A data brief on crystals that contain oxygen: maximum atomic spin moments

We calculated the maximum atomic spin moments of 9 crystals that contain oxygen with PBEsol, using SIESTA 5.4.2. The results are summarized in the table. The crystal structures had been relaxed with r2SCAN before these calculations. Mean atomic masses are derived from the formulas and are not outputs of the calculations.

| crystal | structure | max. spin moment of an atom (μB) | mean atomic mass (u) |
|---|---|---|---|
| CoSnO3 | R-3 | 2.57 | 45.13 |
| Mg2VO3 | Immm | 2.26 | 24.59 |
| Ba2InOsO6 | Fm-3m | 1.82 | 67.57 |
| NbVO4 | I-4m2 | 1.70 | 34.64 |
| HfVO4 | P-42_1m | 1.00 | 48.90 |
| LiNiP2O7 | C2 | 0.97 | 21.78 |
| TiRu2BiO6 | R3 | 0.46 | 55.50 |
| Cu5SbAsO10 | P1 | 0.02 | 39.67 |
| Cu5As2O10 | P-1 | 0.01 | 36.92 |

There is no clear connection between the maximum atomic spin moment and the mean atomic mass of these crystals. The maximum atomic spin moment ranges from 0.01 μB for Cu5As2O10 to 2.57 μB for CoSnO3.